Listed below are 12 tellurium vacancies with their gap between filled and empty levels and defect formation energy, each worked out in GPAW with r2SCAN.

```
crystal       crystal structure                                             defect  gap between filled and empty levels (eV)  defect formation energy (eV)
MgCd4Te2Se3                  Cm        Te vacancy (next to 4 Cd), cell of 29 atoms                                       1.6                           2.7
SnTe                  rock salt                       Te vacancy, cell of 31 atoms                                       0.3                           1.4
Ge2Sn4Te3Se3               P3m1         Te vacancy (site 3 of 3), cell of 35 atoms                                       0.2                           2.2
Zn4Te2SeS                  P3m1         Te vacancy (site 2 of 2), cell of 31 atoms                                       1.2                           3.2
Al4TeSeS2                     –                Te vacancy, sheet, cell of 31 atoms                                       1.5                           2.3
MgTe                   wurtzite                       Te vacancy, cell of 35 atoms                                       1.9                           4.1
Ga7Te10                     R32         Te vacancy (site 2 of 5), cell of 33 atoms                                       1.0                           1.2
Ga2Te5                     I4/m         Te vacancy (3-fold site), cell of 27 atoms                                       0.9                           2.2
Zn2CdTe3                   P3m1        Te vacancy (next to 4 Zn), cell of 23 atoms                                       1.4                           3.3
Ge2PbTe2Se                 P3m1         Te vacancy (6-fold site), cell of 23 atoms                                       0.7                           2.2
WTeSe                         –                Te vacancy, sheet, cell of 35 atoms                                       1.2                           2.0
Sb4Te3Se3                     –  Te vacancy (site 1 of 3), sheet, cell of 19 atoms                                       0.6                           1.4
```

As a rule of thumb, the gap between filled and empty levels tends to be larger where the defect formation energy is higher. There are exceptions. Not all crystals follow this pattern. The defect formation energy is higher for the Te vacancy in Ge2Sn4Te3Se3 (2.2 eV) than for the Te vacancy in Ga7Te10 (1.2 eV), whereas the gap between filled and empty levels of the Te vacancy in Ge2Sn4Te3Se3 (0.2 eV) is smaller than that of the Te vacancy in Ga7Te10 (1.0 eV). The defect formation energy ranges from 1.2 eV for the Te vacancy in Ga7Te10 up to 4.1 eV for the Te vacancy in MgTe. Each defect is neutral, and its energy assumes that atoms are exchanged with the pure elements.